For 20 crystals that contain tin I computed the volume per atom and density with PET-OMat-S in UPET. The table gives the results. Only the mean atomic mass is not a calculated quantity here, since it follows from the formula.

| crystal | volume per atom (Å³) | density (g/cm³) | mean atomic mass (u) |
|---|---|---|---|
| Ti3SnO8 (R-3) | 10.2 | 5.284 | 33 |
| SnPN3 (Amm2) | 14.1 | 4.527 | 38 |
| Si4GeSn2C5 (P3m1) | 14.0 | 4.783 | 40 |
| GeSn3O8 (P2/m) | 11.9 | 6.476 | 46 |
| Si10Ge5Sn (P1) | 22.2 | 3.569 | 48 |
| SnO2 (P4_2/mnm) | 12.6 | 6.606 | 50 |
| W2GeSnO10 (Pm) | 18.7 | 4.563 | 51 |
| MgCdSn2O4 (P3m1) | 18.4 | 4.940 | 55 |
| Cu2ZnSnS4 (P-42c) | 20.3 | 4.484 | 55 |
| Ge3SnS4 (C2/m) | 21.6 | 4.477 | 58 |
| Ni3Cu2AgSn2 (Cmmm) | 14.3 | 9.386 | 81 |
| MgMn6Sn6 (P6/mmm) | 17.7 | 7.715 | 82 |
| ZnSnAs2 (R3m) | 26.4 | 5.258 | 83 |
| NiSn (R-3m) | 17.2 | 8.572 | 89 |
| CaSn3 (Cu3Au type) | 27.2 | 6.048 | 99 |
| Sc2GeSnSb2Te8 (C222) | 31.8 | 5.768 | 110 |
| PdSn (R-3m) | 19.6 | 9.543 | 113 |
| Ni3Au3Sn2 (R-3m) | 16.7 | 12.512 | 126 |
| Au3Sn2Sb2 (Cm) | 24.5 | 10.395 | 153 |
| SnPb (P4/mmm) | 30.1 | 8.978 | 163 |

Of all entries, Sc2GeSnSb2Te8 shows the largest volume per atom, at 31.8 Å³, while the smallest volume per atom belongs to Ti3SnO8, at 10.2 Å³. Crystals with a higher mean atomic mass mostly have a larger volume per atom as well.

Compared with Si10Ge5Sn, Ni3Au3Sn2 has a higher mean atomic mass (126 u against 48 u) and still a volume per atom that is smaller (16.7 Å³ against 22.2 Å³). NiSn likewise does not follow the tendency when compared with Cu2ZnSnS4. Its mean atomic mass is higher (89 u versus 55 u), but its volume per atom is smaller (17.2 Å³ versus 20.3 Å³). I cannot tell from calculations of this kind whether all of these crystals can be made, and some exist only on paper.